Logged here are 18 crystals that contain aluminium with their elastic constant C44, shear modulus and elastic constant C33, computed at the PBE level using VASP 6.6.1. Unlike the other columns, the mean atomic mass is not a computed quantity but follows from the formula.

```json
[
  {"crystal": "TaAl", "structure": "R-3m", "C44 (GPa)": 30.52, "mean atomic mass (u)": 104, "shear modulus (GPa)": 38.6, "C33 (GPa)": 304.64},
  {"crystal": "Al4BiSb3", "structure": "P-4m2", "C44 (GPa)": 34.22, "mean atomic mass (u)": 85, "shear modulus (GPa)": 27.3, "C33 (GPa)": 71.39},
  {"crystal": "AlInCu2Se4", "structure": "P-3m1", "C44 (GPa)": 3.12, "mean atomic mass (u)": 73, "shear modulus (GPa)": 13.0, "C33 (GPa)": 191.21},
  {"crystal": "TaAl3", "structure": "I4/mmm", "C44 (GPa)": 103.06, "mean atomic mass (u)": 65, "shear modulus (GPa)": 103.6, "C33 (GPa)": 275.97},
  {"crystal": "La2AlBiO6", "structure": "R-3", "C44 (GPa)": 32.16, "mean atomic mass (u)": 61, "shear modulus (GPa)": 43.7, "C33 (GPa)": 188.88},
  {"crystal": "LaAl3Ni", "structure": "I4mm", "C44 (GPa)": 50.98, "mean atomic mass (u)": 56, "shear modulus (GPa)": 46.9, "C33 (GPa)": 132.30},
  {"crystal": "Al4SbAs2P", "structure": "R3m", "C44 (GPa)": 32.85, "mean atomic mass (u)": 51, "shear modulus (GPa)": 37.6, "C33 (GPa)": 131.77},
  {"crystal": "AlGaIn2N4", "structure": "P-42m", "C44 (GPa)": 104.87, "mean atomic mass (u)": 48, "shear modulus (GPa)": 75.0, "C33 (GPa)": 210.12},
  {"crystal": "BaHfAl2O6", "structure": "P4/mmm", "C44 (GPa)": 134.10, "mean atomic mass (u)": 47, "shear modulus (GPa)": 117.6, "C33 (GPa)": 316.66},
  {"crystal": "Al3SbPN", "structure": "P3m1", "C44 (GPa)": 22.22, "mean atomic mass (u)": 41, "shear modulus (GPa)": 23.6, "C33 (GPa)": 163.22},
  {"crystal": "TiAl2PbO6", "structure": "P4/mmm", "C44 (GPa)": 108.22, "mean atomic mass (u)": 41, "shear modulus (GPa)": 107.7, "C33 (GPa)": 307.84},
  {"crystal": "Al2AsP", "structure": "P-4m2", "C44 (GPa)": 55.62, "mean atomic mass (u)": 40, "shear modulus (GPa)": 43.4, "C33 (GPa)": 114.10},
  {"crystal": "YAl2InN4", "structure": "P-42m", "C44 (GPa)": 65.54, "mean atomic mass (u)": 39, "shear modulus (GPa)": 56.6, "C33 (GPa)": 209.46},
  {"crystal": "Al2Ga2PN3", "structure": "P3m1", "C44 (GPa)": 66.66, "mean atomic mass (u)": 33, "shear modulus (GPa)": 78.7, "C33 (GPa)": 278.87},
  {"crystal": "Ti2AlN3", "structure": "P-3m1", "C44 (GPa)": 181.86, "mean atomic mass (u)": 27, "shear modulus (GPa)": 182.5, "C33 (GPa)": 536.00},
  {"crystal": "Sc3AlN4", "structure": "P4/mmm", "C44 (GPa)": 175.06, "mean atomic mass (u)": 27, "shear modulus (GPa)": 156.4, "C33 (GPa)": 381.40},
  {"crystal": "ScAlN2", "structure": "R-3m", "C44 (GPa)": 131.78, "mean atomic mass (u)": 25, "shear modulus (GPa)": 147.1, "C33 (GPa)": 492.58},
  {"crystal": "Al2O3", "structure": "R-3c", "C44 (GPa)": 131.60, "mean atomic mass (u)": 20, "shear modulus (GPa)": 146.6, "C33 (GPa)": 453.56}
]
```

Elastic constant C44 and shear modulus broadly go together here: a higher elastic constant C44 usually comes with a higher shear modulus. Al4BiSb3 goes against this: its elastic constant C44 is higher than that of TaAl (34.22 GPa against 30.52 GPa), yet its shear modulus is lower (27.3 GPa against 38.6 GPa). Taking only the 3 crystals that contain antimony gives a mean elastic constant C44 of 29.76 GPa. The rest of the table gives 91.68 GPa. Of the crystals listed, Ti2AlN3 has the highest elastic constant C44, at 181.86 GPa, whilst AlInCu2Se4 has the lowest, at 3.12 GPa.